Crystals of space group P-3m1 that contain oxygen: density and volume per atom

We look at 17 crystals of space group P-3m1 that contain oxygen. Their density and volume per atom were calculated with PBE. The code was VASP. Note on the mass column: it is taken from the formula, not from the calculations.

```
crystal   density (g/cm³)  mean atomic mass (u)  volume per atom (Å³)
Al3O2               2.970                 22.59                 12.63
KFeO2               4.057                 31.74                 12.99
Na2Pd2O3            4.299                 43.83                 16.93
Se3O2               5.006                 53.78                 17.84
Ga2SnO3             5.756                 51.03                 14.72
CdSb2O4             5.848                 59.99                 17.03
La2O                6.116                 97.94                 26.59
ZnIn2O6             6.246                 43.45                 11.55
Ti2TeO              6.519                 59.83                 15.24
Zn7O                6.842                 59.21                 14.37
LaZr4O3             7.018                 68.98                 16.32
Sc2HfO2             7.041                 60.08                 14.17
CdSnO2              7.224                 65.78                 15.12
MgCd5O6             7.252                 56.86                 13.02
La3LuO2             7.292                103.95                 23.67
Eu2O3               7.929                 70.38                 14.74
SnBi5O2             9.600                149.45                 25.85
```

La2O has the largest volume per atom, at 26.59 Å³. ZnIn2O6 has the smallest, at 11.55 Å³. There is a tendency here. A higher mean atomic mass mostly means a larger volume per atom. The tendency does not hold for Sc2HfO2 and Na2Pd2O3. The mean atomic mass is 60.08 u for Sc2HfO2 and 43.83 u for Na2Pd2O3. The volume per atom is 14.17 Å³ for Sc2HfO2 and 16.93 Å³ for Na2Pd2O3, so smaller for Sc2HfO2. 3 crystals here contain lanthanum. Their mean volume per atom is 22.19 Å³. For the others, it is 15.44 Å³.

Volumes from PBE are usually slightly larger than measured ones, and densities slightly lower.